### The minimum direct gap, surface energy and ionisation energy of films with (100) faces

Here the calculated minimum direct gap, surface energy and ionisation energy are shown for 9 films with (100) faces. The values come from PBEsol calculations carried out in VASP 6.6.1.

| crystal | crystal structure | film | minimum direct gap (eV) | surface energy (J/m²) | ionisation energy (eV) |
|---|---|---|---|---|---|
| CaTiO3(100) | Pnma | 10.9 Å | 2.740 | 1.1 | 6.427 |
| In5As4P(100) | I-4 | 4.8 Å | 0.321 | 0.9 | 4.663 |
| Ga3As2P(100) | Pmn2_1 | 5.9 Å | 0.752 | 0.8 | 5.138 |
| AlGa2P3(100) | I-4m2 | 3.9 Å | 2.023 | 0.7 | 5.729 |
| Al2Ga2P3Cl3(100) | C2 | 5.1 Å | 1.423 | 0.5 | 5.302 |
| In2CuPS2(100) | I-4m2 | 4.0 Å | 0.844 | 0.5 | 5.059 |
| Bi2Se2O(100) | P4/nmm | 8.1 Å | 0.878 | 0.4 | 5.257 |
| TeSe5(100) | C2 | 5.3 Å | 0.841 | 0.3 | 5.807 |
| BaAl2Te4(100) | I422 | 8.5 Å | 2.056 | 0.2 | 5.493 |

Across most of the table, the crystals with a larger minimum direct gap are also the ones with a higher ionisation energy. TeSe5(100) and Al2Ga2P3Cl3(100) are one counterexample. The minimum direct gap of Al2Ga2P3Cl3(100) (1.423 eV) is larger than that of TeSe5(100) (0.841 eV), but the ionisation energy of Al2Ga2P3Cl3(100) (5.302 eV) is lower than that of TeSe5(100) (5.807 eV). The two ends of the minimum direct gap column are CaTiO3(100), whose value of 2.740 eV is the largest, and In5As4P(100), whose value of 0.321 eV is the smallest. Among the crystals, 3 contain aluminium. Their mean minimum direct gap is 1.834 eV, compared with 1.063 eV for the remaining ones.